This entry records the density and volume per atom of 14 crystals that contain indium. The values came from r2SCAN+D3(BJ)-ATM calculations run in the unnamed code. Mean atomic mass was not a result of the runs. It was worked out from each formula.

| crystal | structure | mean atomic mass (u) | density (g/cm³) | volume per atom (Å³) |
|---|---|---|---|---|
| InN | wurtzite | 64 | 6.9 | 15.483 |
| InSe | rock salt | 97 | 6.5 | 24.822 |
| GaIn3BiAs3 | Amm2 | 106 | 6.1 | 29.034 |
| InGeTe3 | P-31m | 114 | 5.9 | 32.221 |
| InCuSe2 | I-42d | 84 | 5.8 | 24.263 |
| Ga2InAs3 | Imm2 | 80 | 5.5 | 24.256 |
| Sc3InN4 | P4/mmm | 38 | 5.5 | 11.628 |
| Ga3InTe2Se2 | P3m1 | 92 | 5.3 | 28.829 |
| Al2InBSb4 | R3m | 83 | 5.0 | 27.724 |
| InP | zinc blende | 73 | 4.8 | 25.482 |
| Al2GaInTeSe3 | Cm | 75 | 4.5 | 27.712 |
| ZnIn2S4 | P6_3mc | 60 | 4.4 | 22.797 |
| GaInS2 | P-6m2 | 62 | 4.3 | 24.098 |
| Al5InN6 | P31m | 28 | 4.2 | 11.065 |

At the top of the range for volume per atom stood InGeTe3 with 32.221 Å³, and at the bottom stood Al5InN6 with 11.065 Å³. Crystals with a larger volume per atom mostly had a higher mean atomic mass as well. Al2InBSb4 and InSe were one exception. Although Al2InBSb4 had the larger volume per atom (27.724 Å³, against 24.822 Å³ for InSe), its mean atomic mass of 83 u was lower than the 97 u of InSe. For the 3 crystals that contain nitrogen, the mean volume per atom came to 12.725 Å³. For the remaining crystals it came to 26.476 Å³.